Crystals that contain sulfur: maximum atomic spin moment, formation energy and band gap on the k-point mesh

The table lists the maximum atomic spin moment, formation energy and band gap on the k-point mesh of 16 crystals that contain sulfur, calculated with PBE+U in VASP 6.6.1. A gap below 0.1 eV counts as zero. Mean atomic masses follow from the formulas, not from the calculations.

```
crystal,max. spin moment of an atom (μB),formation energy (eV/atom),mean atomic mass (u),gap on the k-point mesh (eV)
GdTl9S6 (I4/m),6.9,-0.76,137,1.0
K2CoS2O6 (C2/m),2.8,-1.87,27,2.9
EuY2S4 (I-42d),6.7,-2.36,65,1.3
NiS2O5 (C2/c),1.8,-1.49,25,3.2
Ni2S3O9 (P6_3/m),1.8,-1.47,26,0.6
CrAgS2O8 (C2/m),2.9,-1.79,29,1.9
V2SO6 (P4_2/mnm),1.1,-1.80,26,0.0
KMnSO4 (Pnma),4.7,-1.83,27,1.4
Gd3ZnAlS7 (P6_3),6.9,-1.90,66,2.2
CoSO4F (C2/c),3.1,-1.76,25,0.9
Fe2SO4 (P2_1/c),3.8,-1.58,30,3.7
CoS2O5 (C2/c),2.8,-1.50,25,2.4
Mn2S3O8 (C2/c),4.7,-1.77,26,2.4
RbVS2O8 (C2/m),1.9,-2.17,27,2.0
LiEuB3S6 (Cc),6.7,-1.17,35,2.3
GdScS3 (Pnma),6.9,-2.28,60,1.8
```

The maximum atomic spin moment mostly follows the mean atomic mass, being larger in crystals whose mean atomic mass is higher. RbVS2O8 is an exception: its mean atomic mass is higher than that of CoSO4F (27 u against 25 u), yet its maximum atomic spin moment is smaller (1.9 μB against 3.1 μB). Mean maximum atomic spin moment: 2.9 μB for the 11 crystals that contain oxygen, 6.8 μB for the rest.